# Crystals that contain sulfur: mean nearest-neighbour distances

This entry holds the mean nearest-neighbour distances of 12 crystals that contain sulfur, as calculated with HSE06 in VASP. The mean atomic masses were worked out from the formulas alone.

```
crystal               mean nearest-neighbour distance (Å)  mean atomic mass (u)
AlCuSeS (I2_12_12_1)                                2.318                 50.39
Zn2InCuS4 (I-42m)                                   2.356                 54.67
CaS2 (Immm)                                         2.369                 34.73
Mg2ScCuS4 (Amm2)                                    2.385                 35.67
SnSeS (I2_12_12_1)                                  2.450                 76.58
ScAgS2 (I-42d)                                      2.483                 54.24
In6TeSe2S12 (I4/m)                                  2.502                 64.72
Sn2SeS3 (R-3m)                                      2.590                 68.76
Sn4TeSeS6 (R3m)                                     2.610                 72.81
ScAg2BiS4 (P2/m)                                    2.681                 74.74
MgSn2S3 (Immm)                                      2.709                 59.65
MgPb2S3 (Immm)                                      2.744                 89.15
```

The largest mean nearest-neighbour distance in the table belongs to MgPb2S3 (2.744 Å), the smallest to AlCuSeS (2.318 Å). There is a tendency for mean nearest-neighbour distance and mean atomic mass to go up together, with some exceptions. The tendency does not hold for MgSn2S3 and SnSeS. Although MgSn2S3 has the larger mean nearest-neighbour distance, 2.709 Å compared with 2.450 Å, its mean atomic mass of 59.65 u is lower than the 76.58 u of SnSeS.